For 9 crystals of space group R32, the volume per atom, density and formation energy were calculated with r2SCAN. The calculations were run in the unnamed code, and the results are collected in the table below. Unlike the other columns, the mean atomic mass comes from the formula alone.

| crystal | volume per atom (Å³) | mean atomic mass (u) | density (g/cm³) | formation energy (eV/atom) |
|---|---|---|---|---|
| In5Au6Bi | 22.913 | 164 | 11.867 | −0.242 |
| Sr3YSi8 | 22.597 | 48 | 3.530 | −0.394 |
| Zr3Te2S | 22.240 | 93 | 6.980 | −1.209 |
| Zr3TeS2 | 20.182 | 78 | 6.382 | −1.473 |
| BaAl2B2O7 | 14.877 | 27 | 3.022 | −3.061 |
| Ta3P2C | 14.443 | 103 | 11.819 | −0.587 |
| TaNb2C3 | 11.564 | 67 | 9.640 | −0.269 |
| ScGa3O6 | 10.157 | 35 | 5.724 | −2.477 |
| TiAl2BiO6 | 10.079 | 41 | 6.702 | −2.547 |

The mean atomic mass and the formation energy tend to increase together. Zr3Te2S and Sr3YSi8 run against this tendency. Zr3Te2S has the higher mean atomic mass (93 u against 48 u), yet its formation energy is lower (−1.209 eV/atom against −0.394 eV/atom). Ta3P2C and TaNb2C3 likewise do not follow the tendency. With 103 u, Ta3P2C has a higher mean atomic mass than TaNb2C3, which reaches 67 u. The formation energy of Ta3P2C is nonetheless lower, at −0.587 eV/atom against −0.269 eV/atom.